For 16 crystals that contain oxygen we compute the minimum direct gaps with LDA in GPAW. The table gives the values. A relaxation with HSE06 precedes these calculations and fixes the structures. The column for the mean atomic mass follows from each formula and needs no calculation.

```
crystal	structure	mean atomic mass (u)	minimum direct gap (eV)
Ba3ZnN2O	P4/mmm	74.48	0.3
AlWO4	C2/m	45.80	1.1
Na2BiSbO4	C2	55.09	1.3
KTlO	C2/m	86.49	1.6
Ta3NbO10	Cm	56.84	1.9
SnO2	Fd-3m	50.24	1.9
CuScO2	R-3m	35.12	2.2
NbAlPb2O6	Fm-3m	63.03	2.6
ZnGa2O4	spinel	38.40	2.7
LuVO4	I4_1/amd	48.32	2.9
GaBiO3	Cm	65.34	3.0
BaSnPbO4	Cmc2_1	75.32	3.0
Li8GeSnO8	Amm2	20.83	3.3
SrCaO2	R-3m	39.92	3.5
LaLu3Y2O9	Cm	65.71	3.8
SrHfO3	I4/mcm	62.82	4.0
```

Comparing the minimum direct gap with the mean atomic mass, we see no consistent pattern. The largest value of the minimum direct gap belongs to SrHfO3 (4.0 eV) and the smallest to Ba3ZnN2O (0.3 eV).